### Crystals that contain antimony: effective electron mass, mean nearest-neighbour distance and density

Calculations with LAK, performed in VASP, provide the effective electron mass, mean nearest-neighbour distance and density of the 10 crystals that contain antimony gathered in the following table. The mean atomic mass listed in the table follows from the formula alone and was not computed.

\begin{tabular}{lrrrr}
\hline
crystal & electron mass (mₑ) & mean atomic mass (u) & mean nearest-neighbour distance (Å) & density (g/cm³) \\
\hline
K3SbS4 (I-43m) & 0.60 & 45.91 & 2.66 & 2.634 \\
Li3SbS4 (I-43m) & 1.35 & 33.85 & 2.53 & 2.686 \\
B3SbO6 (C2) & 0.82 & 25.02 & 1.43 & 3.735 \\
Al4SbAs3 (Pmm2) & 0.26 & 56.81 & 2.51 & 3.741 \\
Al4Sb3As (P-43m) & 0.19 & 68.52 & 2.60 & 3.944 \\
AlSb (wurtzite) & 0.17 & 74.37 & 2.71 & 4.012 \\
KSbO3 (R-3) & 0.43 & 41.77 & 2.12 & 4.495 \\
AlGa2InSb4 (Pmm2) & 0.02 & 96.04 & 2.73 & 4.929 \\
NaSbO3 (R-3) & 0.39 & 38.55 & 2.05 & 4.962 \\
Sr2AlSbO6 (Fm-3m) & 0.33 & 42.00 & 2.10 & 5.855 \\
\hline
\end{tabular}

In most cases, a crystal with a larger effective electron mass than another has a lower mean atomic mass. An example of an exception is provided by K3SbS4 and NaSbO3. The effective electron mass is larger for K3SbS4 (0.60 mₑ) than for NaSbO3 (0.39 mₑ), but the mean atomic mass is higher for K3SbS4, at 45.91 u against 38.55 u. The 5 crystals that contain aluminium have a mean effective electron mass of 0.19 mₑ, compared with 0.72 mₑ for the rest.